# Surface energy, mean nearest-neighbour distance and work function in films with (11-20) faces

The surface energy, mean nearest-neighbour distance and work function of 13 films with (11-20) faces were calculated with PBE in GPAW and are tabulated below.

| crystal | crystal structure | film | surface energy (J/m²) | mean nearest-neighbour distance (Å) | work function (eV) |
|---|---|---|---|---|---|
| SiC2(11-20) | P3m1 | 4.4 Å | 1.88 | 1.646 | 4.9 |
| SiC(11-20) | R-3m | 10.8 Å | 2.39 | 1.709 | 4.8 |
| MgB2(11-20) | P6/mmm | 4.6 Å | 2.51 | 1.914 | 4.3 |
| TaS(11-20) | WC type | 8.2 Å | 1.15 | 2.487 | 4.0 |
| ZrTiGe2(11-20) | P-6m2 | 5.9 Å | 1.72 | 2.573 | 4.0 |
| Li2Ag(11-20) | R3m | 5.9 Å | 0.52 | 2.638 | 3.0 |
| IrSn(11-20) | NiAs type | 6.1 Å | 1.40 | 2.651 | 4.7 |
| Nb3W2Mo(11-20) | P3m1 | 9.1 Å | 2.62 | 2.709 | 4.5 |
| Li3GaIn(11-20) | R3m | 4.6 Å | 0.60 | 2.734 | 3.5 |
| In2SbP(11-20) | R-3m | 8.0 Å | 0.45 | 2.749 | 4.1 |
| LiCuPb(11-20) | P6_3/mmc | 9.3 Å | 0.63 | 2.749 | 4.1 |
| Al(11-20) | hcp | 8.5 Å | 0.92 | 2.759 | 4.0 |
| YTe(11-20) | NiAs type | 10.6 Å | 0.71 | 3.016 | 3.0 |

The 3 crystals that contain lithium have a mean work function of 3.5 eV, the others one of 4.2 eV. The surface energy broadly follows the work function: crystals whose work function is larger mostly have a higher surface energy. Although the work function of In2SbP(11-20) is larger than that of YTe(11-20) (4.1 eV against 3.0 eV), its surface energy is lower (0.45 J/m² against 0.71 J/m²).